### Calculated Poisson's ratio, minimum optical phonon frequency and formation energy of crystals of space group Pmm2

This report covers 8 crystals of space group Pmm2. For each of them I calculated the Poisson's ratio, minimum optical phonon frequency and formation energy with PET-MAD-S 1.6 in UPET, and the table gives the values.

```
crystal    Poisson's ratio  min. optical phonon at Γ (cm⁻¹)  formation energy (eV/atom)
MgZr2Hf             0.3193                             54.7                      0.0923
NbWSiC              0.3125                            144.0                     -0.1178
AlInSbAs            0.2911                             59.5                     -0.3309
TaWMo2P4            0.2466                            113.8                     -0.6775
AlBSbAs             0.2357                            114.2                      0.0755
ZrHfNb2N4           0.2028                            151.2                     -1.6553
HfNbN2              0.2019                            166.0                     -1.5204
TiWCN               0.1876                            235.0                     -0.7579
```

On the whole, a lower minimum optical phonon frequency is mostly found in the crystals whose Poisson's ratio is higher. The trend does not hold for NbWSiC and TaWMo2P4. Although the Poisson's ratio of NbWSiC is higher (0.3125 compared with 0.2466), its minimum optical phonon frequency of 144.0 cm⁻¹ is higher than the 113.8 cm⁻¹ of TaWMo2P4.